Calculated maximum gap near the Fermi level and maximum shift of a host atom are given for 6 gallium interstitials. The calculations were done with PBE in GPAW.

| crystal | crystal structure | defect | max. gap near the Fermi level (eV) | max. shift of a host atom (Å) |
|---|---|---|---|---|
| Ga2TeS2 | I4_1md | Ga interstitial, cell of 31 atoms | 0.922 | 0.64 |
| LiGaS2 | R3m | Ga interstitial, cell of 29 atoms | 1.413 | 0.57 |
| LiGaAsI | R3m | Ga interstitial, cell of 29 atoms | 0.446 | 0.40 |
| AlGa2As3 | Imm2 | Ga interstitial, cell of 31 atoms | 0.628 | 0.21 |
| AlGa2As2P | Pm | Ga interstitial, cell of 25 atoms | 0.333 | 0.17 |
| AlGa2Sb3 | P3m1 | Ga interstitial, cell of 25 atoms | 0.246 | 0.16 |

Of all entries, the maximum shift of a host atom of the Ga interstitial in Ga2TeS2 is largest (0.64 Å). That of the Ga interstitial in AlGa2Sb3 is smallest (0.16 Å). The maximum shift of a host atom and the maximum gap near the Fermi level tend to rise together. A larger maximum shift of a host atom is mostly found with a larger maximum gap near the Fermi level. Against this tendency, the maximum gap near the Fermi level of the Ga interstitial in Ga2TeS2 (0.922 eV) is smaller than that of the Ga interstitial in LiGaS2 (1.413 eV), although the Ga interstitial in Ga2TeS2 has a larger maximum shift of a host atom (0.64 Å against 0.57 Å). Of these crystals, 3 contain aluminium. Their mean maximum shift of a host atom is 0.18 Å. For the others, it is 0.54 Å.